For a first look at point defects in crystals that contain molybdenum, the table shows the maximum shift of a host atom and maximum gap near the Fermi level of 11 of them, as calculated with r2SCAN+D3(BJ)-ATM in the unnamed code.

| crystal | crystal structure | defect | max. shift of a host atom (Å) | max. gap near the Fermi level (eV) |
|---|---|---|---|---|
| Mo2SBr2 | Cmcm | S interstitial, cell of 31 atoms | 1.55 | 1.23 |
| WMo3Se8 | P-6m2 | W-on-Mo antisite (site 1 of 2), cell of 48 atoms | 0.01 | 1.04 |
| MoS2 | P6_3/mmc | O interstitial, cell of 25 atoms | 0.75 | 0.89 |
| Mo4TeSe4S3 | Cm | Se-on-S antisite (site 3 of 3), cell of 24 atoms | 0.02 | 0.86 |
| W2Mo2TeSe7 | P3m1 | Se vacancy (site 5 of 7), cell of 35 atoms | 0.08 | 0.62 |
| W3MoS8 | P-6m2 | H interstitial, cell of 49 atoms | 0.09 | 0.59 |
| Mo2SeS3 | Pm | Se vacancy, cell of 35 atoms | 0.12 | 0.54 |
| W2Mo2TeS7 | P3m1 | Mo vacancy (site 1 of 2), cell of 35 atoms | 0.34 | 0.43 |
| WMo3S8 | Pmm2 | S vacancy (site 1 of 4), cell of 23 atoms | 0.04 | 0.35 |
| WMoSe2S2 | P3m1 | H interstitial, cell of 37 atoms | 0.05 | 0.28 |
| KMo3Se3 | P6_3/m | Mo vacancy, cell of 27 atoms | 0.30 | 0.25 |

Knowing the maximum shift of a host atom of a crystal here does not tell you much about its maximum gap near the Fermi level. Of all the crystals in the table, the S interstitial in Mo2SBr2 has the largest maximum shift of a host atom, 1.55 Å, and the W-on-Mo antisite in WMo3Se8 has the smallest, 0.01 Å.